### Density of states near the Fermi level, maximum atomic spin moment and degree of spin polarisation near the Fermi level of crystals of space group P4/mmm that contain oxygen

The density of states near the Fermi level, maximum atomic spin moment and degree of spin polarisation near the Fermi level shown here for 6 crystals of space group P4/mmm that contain oxygen were not measured but calculated, with PW91 as implemented in SIESTA 5.4.2. Structural relaxation had been carried out separately, with PBE, prior to these calculations.

```
crystal    DOS within 0.2 eV of the Fermi level (states/eV per atom)  max. spin moment of an atom (μB)  degree of spin polarisation (%)
TiTaPb2O6                                                       0.31                              0.24                            14.75
NbRuPb2O6                                                       0.28                              0.82                            51.95
La2TiFeO6                                                       0.30                              3.15                            44.71
Ca2NbRuO6                                                       0.24                              0.85                            51.42
Sr2NbRuO6                                                       0.24                              0.88                            47.25
MnFeBi2O6                                                       0.40                              3.28                            43.62
```

The degree of spin polarisation near the Fermi level was highest for NbRuPb2O6, at 51.95 %, and lowest for TiTaPb2O6, at 14.75 %. On the whole, the density of states near the Fermi level decreased as the degree of spin polarisation near the Fermi level increased, so that crystals with a higher degree of spin polarisation near the Fermi level mostly had a lower density of states near the Fermi level.

An exception to this tendency was NbRuPb2O6: its degree of spin polarisation near the Fermi level was higher than that of Sr2NbRuO6 (51.95 % against 47.25 %), yet its density of states near the Fermi level was higher (0.28 states/eV per atom against 0.24 states/eV per atom). Among the crystals in the table, 3 contain niobium. Their mean degree of spin polarisation near the Fermi level was 50.21 %, while that of the others was 34.36 %.